We report here the surface energy and band gap of 9 films that contain arsenic. Each value comes from an r2SCAN calculation run in VASP.

\begin{tabular}{lrrrr}
\hline
crystal & crystal structure & film & surface energy (J/m²) & band gap (eV) \\
\hline
Al5SbAs3P(11-20) & R3m & 6.1 Å & 0.831 & 0.38 \\
AlGa2As3(010) & Cmc2\_1 & 6.9 Å & 0.654 & 1.66 \\
PdAs2(001) & Pa-3 & 9.0 Å & 0.881 & 0.00 \\
Al3GaBiAs3(11-20) & R3m & 10.3 Å & 0.596 & 0.65 \\
GaNiPdAs(100) & Pmn2\_1 & 7.0 Å & 1.228 & 0.00 \\
Al3As2P(100) & I-4m2 & 6.0 Å & 0.975 & 0.63 \\
BSi2As(110) & I-42d & 7.2 Å & 1.677 & 0.00 \\
TaNbAsP(010) & Cm & 5.1 Å & 2.599 & 0.00 \\
Al2GaAs3(11-20) & P3m1 & 6.0 Å & 0.865 & 0.62 \\
\hline
\end{tabular}

There is a general tendency for the band gap to be smaller in crystals whose surface energy is higher. Against this trend, Al3As2P(100) has a higher surface energy than Al5SbAs3P(11-20) (0.975 J/m² versus 0.831 J/m²), and still the band gap of Al3As2P(100) is larger: 0.63 eV against 0.38 eV. The mean band gap is 0.00 eV for the crystals outside the group of 5 that contain aluminium, and 0.79 eV within that group.